The table lists the maximum atomic spin moment, distance to the site's neighbours and change in volume per atom of 6 point defects in crystals that contain nitrogen. We calculate all values with PBEsol in Quantum ESPRESSO.

```
crystal,crystal structure,defect,max. spin moment of an atom (μB),mean distance to neighbours (Å),change in volume (%)
AlBN2,P-4m2,"C-doped, cell of 32 atoms",0.3,1.80,0.86
Si3N4,I-43d,"C-doped, cell of 28 atoms",0.4,1.82,1.18
Ti3CrN4,Pm-3m,6.25% Cl,2.2,2.33,4.39
Si5GeN8,Pm,6.25% C,0.4,1.81,1.46
TiWCN,P3m1,11.1% Zr,0.3,2.25,1.28
ZnGeN2,R3m,"Si-doped, −0.8% biaxial strain in the (0001) plane, cell of 28 atoms",0.2,2.24,2.78
```

Crystals with a larger change in volume per atom tend to have a larger distance to the site's neighbours as well. The trend breaks for Si5GeN8 with 6.25% C and C-doped Si3N4. Although the change in volume per atom of Si5GeN8 with 6.25% C is larger (1.46 %, compared with 1.18 % for C-doped Si3N4), the distance to the site's neighbours of Si5GeN8 with 6.25% C is smaller (1.81 Å, compared with 1.82 Å). The largest change in volume per atom we find is that of Ti3CrN4 with 6.25% Cl, 4.39 %, and the smallest change in volume per atom is that of C-doped AlBN2, 0.86 %.